Below are the density of states near the Fermi level, formation energy, density and mean nearest-neighbour distance of 12 crystals that contain tin, obtained from r2SCAN calculations in VASP 6.6.1.

```
crystal             DOS within 0.2 eV of the Fermi level (states/eV per atom)  formation energy (eV/atom)  density (g/cm³)  mean nearest-neighbour distance (Å)
Ge3Sn (P6_3mc)                                                           0.03                       0.059              5.4                                2.506
Ag2SnPbS4 (C2/m)                                                         0.19                      -0.356              6.6                                2.701
SiGe2Sn3 (Cm)                                                            0.03                       0.086              5.2                                2.537
SnSb2Te2Se2 (R-3m)                                                       0.30                      -0.098              6.4                                2.970
Sr2CrSnO6 (Fm-3m)                                                        0.43                      -2.542              6.0                                2.103
Nb3GeSnC3 (Pmm2)                                                         0.37                       0.328              6.3                                2.151
MgZnSn2O4 (Pmmm)                                                         0.27                      -1.297              6.0                                2.107
Ge5Sn (I-4m2)                                                            0.02                       0.038              5.4                                2.505
GdSn3 (Cu3Au type)                                                       0.51                      -0.421              8.2                                3.319
LiNi3Cu3Sn (Amm2)                                                        0.48                      -0.019              8.3                                2.510
CuSnPF (P4/mmm)                                                          0.13                      -0.730              5.6                                2.246
Ni2Sn (P6_3/mmc)                                                         0.59                      -0.113              9.6                                2.507
```

- No crystal in the table exceeds Ni2Sn in density of states near the Fermi level, at 0.59 states/eV per atom, and none falls below Ge5Sn, at 0.02 states/eV per atom.
- Crystals with a higher density tend to have a higher density of states near the Fermi level as well.
- The trend does not hold for Ag2SnPbS4 relative to Sr2CrSnO6. The density is higher for Ag2SnPbS4 (6.6 g/cm³) than for Sr2CrSnO6 (6.0 g/cm³), while the density of states near the Fermi level is lower for Ag2SnPbS4 (0.19 states/eV per atom) than for Sr2CrSnO6 (0.43 states/eV per atom).
- Averaged over the 4 crystals that contain germanium, the density of states near the Fermi level is 0.11 states/eV per atom, against 0.36 states/eV per atom for the rest.